## Properties of crystals that contain sulfur: band gaps

The following entries cover 9 crystals that contain sulfur. Their band gaps are calculated values, obtained with LDA in Quantum ESPRESSO. The geometries were taken from an earlier relaxation with r2SCAN+D3(BJ). The mean atomic mass is not a calculated result but follows directly from the formula.

```
crystal          band gap (eV)  mean atomic mass (u)
TaW3SeS7 (P3m1)          0.000                    86
TaW3S8 (P-6m2)           0.000                    82
GeSnSe3S (Pm)            0.000                    77
ZrPt2S6 (P-31m)          0.858                    75
TaWSn2S8 (Pmm2)          0.000                    72
GaInS2 (P3m1)            0.839                    62
Zr2HfS6 (P-31m)          0.792                    61
Ag2C2SN2O (Pm)           1.845                    39
PH2C8SF3 (P-1)           1.387                    15
```

The 3 crystals that contain tantalum have a mean band gap of 0.000 eV, against 0.954 eV for the others. Crystals with a larger band gap tend to have a lower mean atomic mass, although the relation is not strict. One exception is ZrPt2S6: its band gap of 0.858 eV is larger than the 0.792 eV of Zr2HfS6, but its mean atomic mass, 75 u, is higher than that of Zr2HfS6, 61 u.